### Mean nearest-neighbour distance and density of crystals that contain zinc

We calculated the mean nearest-neighbour distance and density of 12 crystals that contain zinc. The method was MACE-MPA-0+D3(BJ), and the runs were done in MACE 0.3.16. One column is different. The mean atomic mass comes from the formula, not from the calculations.

| crystal | structure | mean nearest-neighbour distance (Å) | density (g/cm³) | mean atomic mass (u) |
|---|---|---|---|---|
| Nb2ZnCdO7 | C2 | 1.9240 | 4.93 | 43.2 |
| ZnCdGeO4 | Pmma | 1.9641 | 6.22 | 44.9 |
| K2ZnH2Br2 | P4/mmm | 2.4597 | 3.22 | 43.6 |
| Zn4TeSe3 | R3m | 2.4737 | 5.38 | 78.3 |
| ZnCdTe2 | Cm | 2.7005 | 5.66 | 108.2 |
| Zn3CdTe2Se2 | Pm | 2.5353 | 5.57 | 90.2 |
| MgZn3O4 | Pm-3m | 2.1425 | 6.00 | 35.6 |
| CdZnS2 | P6_3mc | 2.3822 | 4.51 | 60.5 |
| MgZnSi2O6 | C2/c | 1.7070 | 3.63 | 24.2 |
| Y4MgZnSe8 | F-43m | 2.6222 | 4.71 | 76.9 |
| Zn2Ag4Si2S7O | P1 | 2.1533 | 4.59 | 53.7 |
| ZnGeO3 | R3c | 1.9092 | 6.34 | 37.2 |

ZnCdTe2 has the largest mean nearest-neighbour distance here, 2.7005 Å. MgZnSi2O6 has the smallest, 1.7070 Å. The mean atomic mass and the mean nearest-neighbour distance tend to move together. A higher mean atomic mass usually comes with a larger mean nearest-neighbour distance. There can be exceptions. Not every pair follows this. For Nb2ZnCdO7, the mean atomic mass is 43.2 u, above the 35.6 u of MgZn3O4. But the mean nearest-neighbour distance of Nb2ZnCdO7 is 1.9240 Å, which is smaller than the 2.1425 Å of MgZn3O4. The mean atomic mass of Nb2ZnCdO7 is 43.2 u. That of K2ZnH2Br2 is 43.6 u, nearly the same. But their mean nearest-neighbour distance values, 1.9240 Å and 2.4597 Å, are clearly apart. Whether all of these crystals can be made is a separate question. Calculations like these do not answer it. Some of the crystals exist only on paper.